The density and lattice parameter a of crystals of space group P-3m1 that contain sulfur

The table below gives the density and lattice parameter a of 11 crystals of space group P-3m1 that contain sulfur, calculated with optB86b-vdW in VASP. Unlike the other columns, the mean atomic mass needs no calculation, since the formula alone fixes it.

| crystal | density (g/cm³) | mean atomic mass (u) | a (Å) |
|---|---|---|---|
| WMoS4 | 6.3 | 68 | 3.17 |
| ReWS4 | 7.8 | 83 | 3.17 |
| WSeS | 8.5 | 98 | 3.23 |
| WSnS4 | 5.9 | 72 | 3.38 |
| NbSeS | 5.4 | 68 | 3.39 |
| BeS | 2.2 | 21 | 3.47 |
| TiSnS4 | 3.9 | 49 | 3.55 |
| Sb2S3 | 4.6 | 68 | 3.90 |
| Ge3Se2S | 5.3 | 68 | 3.93 |
| Sn2PbSe2S | 6.5 | 106 | 4.23 |
| Pb3Se2S | 8.0 | 135 | 4.31 |

The 4 crystals that contain tungsten have a mean lattice parameter a of 3.24 Å. For the others the mean is 3.83 Å. In this table there is no clear relation between lattice parameter a and density.